### Computed values for films with (100) faces: minimum direct gap, ionisation energy and electron affinity

For 7 films with (100) faces, we collect here the minimum direct gap, ionisation energy and electron affinity as calculated with HSE06@PBE using GPAW 26.7.0. Before these calculations, all structures were relaxed with r2SCAN.

| crystal | crystal structure | film | minimum direct gap (eV) | ionisation energy (eV) | electron affinity (eV) |
|---|---|---|---|---|---|
| SiGe2(100) | C2/m | 11.9 Å, H-capped | 1.55 | 4.7 | 3.12 |
| AlInAs2(100) | Pmn2_1 | 8.3 Å | 1.93 | 5.5 | 3.68 |
| Cd3SeS2(100) | Imm2 | 6.3 Å | 2.52 | 6.4 | 3.89 |
| Pb4Te3S(100) | C2/m | 21.8 Å | 1.23 | 5.3 | 4.16 |
| CdSeO4(100) | Pmn2_1 | 9.9 Å | 4.30 | 9.2 | 5.21 |
| HfSnO4(100) | Cmmm | 10.2 Å | 2.93 | 8.5 | 5.64 |
| GeO2(100) | rutile | 8.9 Å | 4.04 | 9.8 | 5.75 |

Looking down the table, the crystals with a higher ionisation energy mostly show a larger minimum direct gap as well. Still, there are departures from the trend, such as Pb4Te3S(100) and SiGe2(100). Here Pb4Te3S(100) has the higher ionisation energy, at 5.3 eV against 4.7 eV, while its minimum direct gap is smaller, at 1.23 eV against 1.55 eV. Of the crystals in the table, 3 contain oxygen. Their mean minimum direct gap is 3.76 eV, against 1.81 eV for the others. The minimum direct gap spans from 1.23 eV for Pb4Te3S(100) up to 4.30 eV for CdSeO4(100).